Calculated values only: effective hole mass and minimum direct gap of 9 crystals of three elements, obtained with Quantum ESPRESSO 7.5 at the TPSS level. The crystal structures were relaxed beforehand with PBE. No calculation lies behind the mean atomic mass. It is fixed by the composition in the formula.

```
crystal,hole mass (mₑ),minimum direct gap (eV),mean atomic mass (u)
LaScO3 (P3m1),1.91,3.87,46
Ba2SrO3 (P-3m1),1.60,2.62,68
YNbO4 (P-4m2),1.45,2.20,41
KMnI3 (P6_3/mmc),1.45,2.36,95
YAlO3 (cubic perovskite),0.75,3.60,33
CsAu3O2 (P-3m1),0.64,2.15,126
ZnSiN2 (P3m1),0.61,0.75,30
YAl5N6 (C2/m),0.51,1.92,26
Sc5Al3N8 (Pm),0.44,0.55,26
```

Between Sc5Al3N8 (0.44 mₑ) and LaScO3 (1.91 mₑ) lies the whole spread of effective hole mass in this table. Sorting by minimum direct gap puts the crystals roughly, but not strictly, in order of rising effective hole mass. Compare YAlO3 with YNbO4. The minimum direct gap of YAlO3 is 3.60 eV, that of YNbO4 2.20 eV, and yet the effective hole mass of YAlO3 (0.75 mₑ) is smaller than that of YNbO4 (1.45 mₑ). Mean effective hole mass: 0.52 mₑ for the 3 crystals that contain nitrogen, 1.30 mₑ for all others.